## Crystals that contain silicon compared by maximum zone-centre phonon frequency without LO shift and volume per atom

I ran MACE-MPA-0 calculations in MACE for 8 crystals that contain silicon, and the table collects the resulting maximum zone-centre phonon frequency without LO shift and volume per atom.

```
crystal                max. phonon at Γ, no LO shift (cm⁻¹)  volume per atom (Å³)
SiGe6Sn3 (R3m)                                          328                 26.40
LiSi2 (CdI2 type)                                       427                 18.87
Ta2NbSi6 (C222)                                         394                 14.52
Co2IrSi6 (Immm)                                         382                 13.78
CoPdSi2 (Pmn2_1)                                        378                 13.21
Li4Zr2SiGeO10 (P-4m2)                                   885                 11.60
Li4SiCO6 (C2)                                          1352                 10.63
SiC (zinc blende)                                       745                 10.55
```

The volumes per atom range from 10.55 Å³ for SiC up to 26.40 Å³ for SiGe6Sn3. As a rule of thumb, the volume per atom and the maximum zone-centre phonon frequency without LO shift pull in opposite directions here: where the volume per atom is larger, the maximum zone-centre phonon frequency without LO shift tends to be lower. The rule does not hold for LiSi2 compared with CoPdSi2. Its volume per atom is larger (18.87 Å³ versus 13.21 Å³), but its maximum zone-centre phonon frequency without LO shift is higher (427 cm⁻¹ versus 378 cm⁻¹). Nearly equal volumes per atom need not mean similar maximum zone-centre phonon frequencies without LO shift. Li4SiCO6 has 10.63 Å³ and 1352 cm⁻¹, SiC has 10.55 Å³ and 745 cm⁻¹.